Calculated surface energy and mean nearest-neighbour distance for films with (11-20) faces

We calculated the surface energy and mean nearest-neighbour distance of 6 films with (11-20) faces with MACE-MPA-0, using MACE. The table shows the results.

| crystal | crystal structure | film | surface energy (J/m²) | mean nearest-neighbour distance (Å) |
|---|---|---|---|---|
| InAs(11-20) | wurtzite | 12.9 Å | 0.4 | 2.66 |
| Al3Ga2SbAs4(11-20) | R3m | 6.1 Å | 0.6 | 2.47 |
| Si9Pb(11-20) | R3m | 5.9 Å | 1.0 | 2.37 |
| Ti(11-20) | P6/mmm | 6.8 Å | 1.9 | 2.64 |
| BN(11-20) | wurtzite | 8.9 Å | 2.8 | 1.51 |
| Hf2Ti2C3N(11-20) | R-3m | 7.9 Å | 2.9 | 2.13 |

Hf2Ti2C3N(11-20) has the highest surface energy in the table, 2.9 J/m², and InAs(11-20) has the lowest, 0.4 J/m². As a tendency, the surface energy decreases as the mean nearest-neighbour distance increases, so crystals with a larger mean nearest-neighbour distance mostly show a lower surface energy. Ti(11-20) goes against this tendency: its mean nearest-neighbour distance is larger than that of Al3Ga2SbAs4(11-20) (2.64 Å against 2.47 Å), yet its surface energy is higher (1.9 J/m² against 0.6 J/m²). InAs(11-20) and Ti(11-20) have nearly the same mean nearest-neighbour distance (2.66 Å and 2.64 Å) but clearly different surface energies (0.4 J/m² and 1.9 J/m²).